### Values of net spin moments per atom for a set of crystals that contain iron

Here are 11 crystals that contain iron with their net spin moments per atom, calculated with r2SCAN using VASP 6.6.1. These calculations start from structures that had already been relaxed with PBE. As for the mean atomic mass, that is taken from the formula rather than calculated.

```
crystal      structure  net moment per atom (μB)  mean atomic mass (u)
TaMnFe4          P-6m2                     1.921                    77
MnFe2Pt3          P2/m                     1.903                   125
Fe3CoNi4Pt4       Pmm2                     1.349                   103
Fe2Ni9Pt        P4/mmm                     1.079                    70
Fe3W3Sn2         P-6m2                     0.991                   120
FeNiB               Cm                     0.878                    42
FeCo2SnC        P4/mmm                     0.648                    61
NbFeSn2O6         Pmm2                     0.500                    48
NaFe4Sb12         Im-3                     0.176                   100
LaFe4Sb12         Im-3                     0.059                   107
FeAuTe2          P-3m1                     0.000                   127
```

TaMnFe4 has the largest net spin moment per atom in the table, at 1.921 μB, and FeAuTe2 the smallest, at 0.000 μB. As far as this table goes, knowing the net spin moment per atom tells you little about the mean atomic mass.